For 13 crystals that contain cobalt, the volume per atom and density are given in the following table. The values were obtained from calculations with PET-OMat-S in UPET. Unlike the other values, the mean atomic mass is not a calculated result. It is taken from the formula.

```
crystal,mean atomic mass (u),volume per atom (Å³),density (g/cm³)
FeCo2Au4 (R-3m),137.37,15.422,14.791
NbCo2Ag (Heusler),79.66,13.833,9.562
Cd3CoNi3Ag (P4mm),85.01,15.342,9.202
Cd3CoCu3Ag (P4mm),86.83,15.711,9.178
Nb3Co4Ag (R-3m),77.79,14.325,9.018
Fe3Co3Ni2 (P2/m),57.72,11.156,8.591
MnFeCoPd (Pmmm),69.03,13.365,8.577
CoAg2O2 (R-3m),61.33,11.976,8.504
Al6Co2NiPtRh2 (Imm2),61.61,12.925,7.916
NdCoO3 (cubic perovskite),50.23,10.882,7.666
CoIrRuSi6 (Imm2),57.86,14.281,6.728
Co3PdSi4 (Pm),49.44,12.571,6.532
MgCoO2 (R-3m),28.81,9.682,4.941
```

When the crystals are compared in pairs, the one with the higher mean atomic mass usually also has the higher density. The trend does not hold everywhere. Compared with Fe3Co3Ni2, Al6Co2NiPtRh2 has a higher mean atomic mass (61.61 u against 57.72 u), but its density is lower (7.916 g/cm³ against 8.591 g/cm³). In Al6Co2NiPtRh2 the atoms are heavier than in Fe3Co3Ni2, yet the density is lower. This is because the volume per atom of Al6Co2NiPtRh2, 12.925 Å³, is greater than that of Fe3Co3Ni2, 11.156 Å³. The table can be split into the 3 crystals that contain iron and the rest. The mean density is 10.653 g/cm³ for the first group and 7.925 g/cm³ for the second. The lowest density in this set, 4.941 g/cm³, belongs to MgCoO2, and the highest density, 14.791 g/cm³, belongs to FeCo2Au4.